### Crystals of space group Pm compared by formation energy and minimum direct gap

The table lists the formation energy and minimum direct gap of 11 crystals of space group Pm, all calculated with PBE in GPAW.

\begin{tabular}{lrr}
\hline
crystal & formation energy (eV/atom) & minimum direct gap (eV) \\
\hline
GeSn5N8 & 0.3063 & 0.2 \\
SiGePbN4 & 0.1674 & 0.5 \\
Pb2TeS & -0.4232 & 0.6 \\
ZnCd3Se2S2 & -0.6438 & 0.6 \\
ZnSn5Se5S & -0.4273 & 1.0 \\
TaV2PO10 & -2.1596 & 1.2 \\
BaTiSO2 & -2.5111 & 1.8 \\
HfSi7C8 & -0.1360 & 1.8 \\
Si2GeSnO8 & -1.9801 & 2.0 \\
Ti2SnPb3O9 & -1.9822 & 2.0 \\
LaLu2BiO6 & -2.7926 & 3.2 \\
\hline
\end{tabular}

As the formation energy goes up, the minimum direct gap mostly goes down. Compare HfSi7C8 and ZnCd3Se2S2. The formation energy of HfSi7C8 is higher (-0.1360 eV/atom against -0.6438 eV/atom), but its minimum direct gap is larger (1.8 eV against 0.6 eV). Looking at minimum direct gap, the range runs from 0.2 eV for GeSn5N8 up to 3.2 eV for LaLu2BiO6.